The table lists 7 point defects in crystals that contain aluminium with their density of states near the Fermi level, change in volume per atom and distance to the site's neighbours. Every value comes from my PBEsol calculations in GPAW.

| crystal | crystal structure | defect | DOS within 0.4 eV of the Fermi level (states/eV per atom) | change in volume (%) | mean distance to neighbours (Å) |
|---|---|---|---|---|---|
| Al3Pt2 | P-3m1 | Ga-doped, cell of 45 atoms | 0.2 | 0.098 | 2.589 |
| SrAlSi | P-6m2 | Sb-doped, cell of 24 atoms | 0.4 | 1.550 | 2.637 |
| Al4Ni3Pt | Cmmm | Pb-doped, cell of 32 atoms | 0.4 | 3.079 | 2.839 |
| Al4Ni3Cu | R-3m | 25% Ga | 0.3 | 0.355 | 2.666 |
| TiNbAlC | P-6m2 | 12.5% Sn | 0.4 | 0.789 | 2.973 |
| Al3Co | Cu3Au type | 25% Ni | 0.4 | 0.705 | 2.679 |
| Al6CuPt2 | P-3m1 | 4.17% Ge | 0.3 | 0.059 | 2.792 |

Where the density of states near the Fermi level is higher, the change in volume per atom is mostly larger as well. An exception I noticed is Al6CuPt2 with 4.17% Ge: its density of states near the Fermi level of 0.3 states/eV per atom is above the 0.2 states/eV per atom of Ga-doped Al3Pt2, but its change in volume per atom, 0.059 %, is smaller than the 0.098 % I get for Ga-doped Al3Pt2.